A table of formation energy, volume per atom and density for crystals that contain zirconium

We start with 18 crystals that contain zirconium. Their formation energy, volume per atom and density were calculated with SevenNet-0 in SevenNet, and the table shows the results. The column with the mean atomic mass follows from the formula alone, not from the calculations.

```
crystal             formation energy (eV/atom)  mean atomic mass (u)  volume per atom (Å³)  density (g/cm³)
MgZrAl2O6 (P4/mmm)                      −2.660                  26.5                  9.80             4.50
ZrTiO4 (I4_1/a)                         −3.216                  33.8                 11.03             5.09
BaZrAl2O6 (R32)                         −2.884                  37.9                 11.15             5.64
ZrHfTiN3 (P3m1)                         −1.750                  59.9                 11.21             8.88
ZrHf2TaO8 (Pmm2)                        −3.201                  63.1                 11.23             9.33
ZrHfN2 (C2/m)                           −1.721                  74.4                 11.99            10.31
ZrHf2CN2 (P-3m1)                        −1.528                  81.4                 12.21            11.07
ZrHf2SiO8 (I-4m2)                       −3.157                  50.4                 12.29             6.80
Zr4CN3 (Pm-3m)                          −1.532                  52.4                 12.52             6.94
Ba3ZrTi2O9 (Cmm2)                       −3.182                  49.5                 14.17             5.80
ZrHfSO (P3m1)                           −1.745                  79.4                 14.93             8.84
ZrHfN (Cmmm)                            −1.264                  94.6                 16.01             9.81
ZrAlNi (P-62m)                          −0.663                  59.0                 16.11             6.08
Zr6Al2CO (C2/m)                         −0.903                  62.9                 17.74             5.89
ZrHfMo4 (F-43m)                         −0.258                 108.9                 18.33             9.87
ZrAl (WC type)                          −0.296                  59.1                 20.16             4.87
ZrHfSe4 (P-4m2)                         −1.164                  97.6                 23.66             6.85
Zr2HfSe6 (P-3m1)                        −1.169                  92.8                 23.68             6.51
```

ZrHf2CN2 stands out with the highest density in the table (11.07 g/cm³), while the lowest density belongs to MgZrAl2O6 (4.50 g/cm³). A higher mean atomic mass and a higher density tend to go together in these crystals, even if not every crystal fits the pattern. ZrHfSe4 and ZrHfN2 are an example that does not fit. Although the mean atomic mass of ZrHfSe4 is higher (97.6 u, versus 74.4 u for ZrHfN2), its density is lower (6.85 g/cm³, versus 10.31 g/cm³). Even with heavier atoms, ZrHfSe4 ends up less dense than ZrHfN2. Its volume per atom is 23.66 Å³, compared with 11.99 Å³ for ZrHfN2. As density is the ratio of mean atomic mass to volume per atom, the larger volume of ZrHfSe4 explains the result. Another exception is found with Zr2HfSe6 and ZrHfTiN3. Zr2HfSe6 has the higher mean atomic mass of the two (92.8 u against 59.9 u), yet its density is lower than that of ZrHfTiN3 (6.51 g/cm³ against 8.88 g/cm³). Zr2HfSe6 has the heavier atoms, yet it is less dense than ZrHfTiN3. The reason lies in the volume: an atom in Zr2HfSe6 takes up 23.68 Å³, one in ZrHfTiN3 only 11.21 Å³. Since density is mean atomic mass over volume per atom, this difference in volume decides the comparison. If we separate out the 10 crystals that contain hafnium, their density averages 8.83 g/cm³, against 5.60 g/cm³ for the others.